This table holds density, lattice parameter a and minimum direct gap for 6 crystals of space group I-42d that contain sulfur. The values come from LDA calculations run in GPAW. Unlike the other columns, the mean atomic mass comes from the formula and was not calculated.

```
crystal	density (g/cm³)	a (Å)	minimum direct gap (eV)	mean atomic mass (u)
Mg2SeS	2.82	5.73	2.88	39.9
SiS2	2.46	5.37	2.70	30.7
GeS2	3.44	5.35	2.43	45.6
AlCuS2	3.64	5.21	1.86	38.7
CuBS2	4.28	4.90	1.61	34.6
SnS2	4.06	5.36	1.42	60.9
```

For the lattice parameter a, the two ends of the table are CuBS2 at 4.90 Å and Mg2SeS at 5.73 Å. There is a tendency for the lattice parameter a to be smaller in crystals whose density is higher.

Compare Mg2SeS with SiS2. With 2.82 g/cm³, Mg2SeS has a higher density than SiS2 (2.46 g/cm³), and still its lattice parameter a of 5.73 Å is larger than that of SiS2, which is 5.37 Å. The lattice parameter a shows no steady trend along SiS2 5.37 Å, GeS2 5.35 Å, SnS2 5.36 Å, although only one element is replaced, down its group.